**Mean nearest-neighbour distance, density and density of states near the Fermi level of crystals that contain phosphorus**

The table below lists the mean nearest-neighbour distance, density and density of states near the Fermi level of 17 crystals that contain phosphorus, all calculated with HSE06 in the unnamed code.

| crystal | mean nearest-neighbour distance (Å) | density (g/cm³) | DOS within 0.2 eV of the Fermi level (states/eV per atom) |
|---|---|---|---|
| Lu2BiP (P4/nmm) | 2.74 | 8.5 | 0.1 |
| MgSn2P2 (R-3m) | 2.68 | 4.8 | 0.3 |
| Sr2NiCuP2 (P-6m2) | 2.59 | 4.9 | 0.2 |
| La2PO2 (I4/mmm) | 2.57 | 5.4 | 0.2 |
| CdSnAsP (R3m) | 2.53 | 5.1 | 0.0 |
| GaRh5P (P4/mmm) | 2.45 | 10.6 | 0.4 |
| MoP (WC type) | 2.44 | 7.5 | 0.3 |
| Y2TaP3O (Immm) | 2.40 | 5.6 | 0.0 |
| Ga2PN (P4/mmm) | 2.36 | 5.8 | 0.3 |
| In5As2PN2 (R3m) | 2.36 | 5.8 | 0.1 |
| Cu2SiSnP4 (I-4) | 2.29 | 4.2 | 0.4 |
| WP2 (Cmc2_1) | 2.26 | 9.4 | 0.1 |
| MoP2 (Cmc2_1) | 2.26 | 6.1 | 0.1 |
| Mn2P (I4/mcm) | 2.24 | 7.5 | 0.6 |
| Ti3PO2 (P-3m1) | 2.20 | 5.1 | 0.6 |
| P2SeO2 (I4/mmm) | 2.17 | 4.7 | 0.1 |
| Ga5As2PN2 (R3m) | 2.15 | 5.3 | 0.1 |

Within this table, knowing the mean nearest-neighbour distance doesn't help much in guessing the density. A similar mean nearest-neighbour distance doesn't mean a similar density. GaRh5P has 2.45 Å and MoP has 2.44 Å, but their density comes out at 10.6 g/cm³ and 7.5 g/cm³.

Whether all of these crystals can be made is not something these calculations show. A few exist only on paper.